The table gives defect formation energy, outward shift of the neighbours and maximum shift of a host atom of 14 point defects in crystals that contain niobium. These are calculated values, obtained with PET-OMAD-S in UPET.

| crystal | crystal structure | defect | defect formation energy (eV) | mean outward shift of neighbours (Å) | max. shift of a host atom (Å) |
|---|---|---|---|---|---|
| TaNb2C3 | I4/mmm | C-on-Nb antisite, cell of 30 atoms | 8.023 | -0.034 | 0.1 |
| TiTaNb2C4 | P4mm | Ti vacancy, cell of 31 atoms | 6.250 | 0.037 | 0.1 |
| Ta2Nb3P5 | P-6m2 | P vacancy (site 3 of 3), cell of 29 atoms | 4.189 | -0.010 | 0.0 |
| Nb3Mo13 | Pm-3m | Mo vacancy (site 1 of 4), cell of 31 atoms | 3.422 | -0.025 | 0.0 |
| TaNb2WC2 | P3m1 | C vacancy (next to 3 Nb and 3 Ta), cell of 23 atoms | 2.623 | 0.027 | 0.0 |
| TaNbN2 | Cm | Nb vacancy (site 1 of 2), cell of 23 atoms | 2.607 | 0.108 | 0.1 |
| NbAlRu2 | Heusler | Ru vacancy, cell of 31 atoms | 2.525 | -0.056 | 0.1 |
| NbAl6W | P4/mmm | Nb vacancy, cell of 31 atoms | 2.472 | -0.034 | 0.1 |
| NbReMoS6 | – | S vacancy (next to 1 Mo and 2 Re), sheet, cell of 26 atoms | 2.064 | 0.020 | 0.1 |
| TiTaNbAl9 | Fmm2 | Al vacancy (next to 8 Al, 1 Nb, 2 Ta and 1 Ti), cell of 35 atoms | 2.046 | -0.025 | 0.0 |
| Ti2TaNbSi4 | Pmmm | Ta vacancy, cell of 31 atoms | 1.692 | -0.010 | 0.2 |
| HfTa2NbC3 | R3m | Nb-on-Ta antisite (6-fold site), cell of 28 atoms | 0.153 | 0.012 | 0.0 |
| HfTi2NbN4 | C2/m | Hf-on-Ti antisite, cell of 32 atoms | 0.030 | 0.030 | 0.1 |
| Nb2W3 | I4/mmm | W-on-Nb antisite, cell of 25 atoms | -0.081 | -0.018 | 0.0 |

The outward shift of the neighbours ranges from -0.056 Å for the Ru vacancy in NbAlRu2 to 0.108 Å for the Nb vacancy in TaNbN2. Knowing the maximum shift of a host atom of a crystal in this table does not help predict its outward shift of the neighbours. Mean outward shift of the neighbours: -0.038 Å for the 3 crystals that contain aluminium, 0.012 Å for the rest.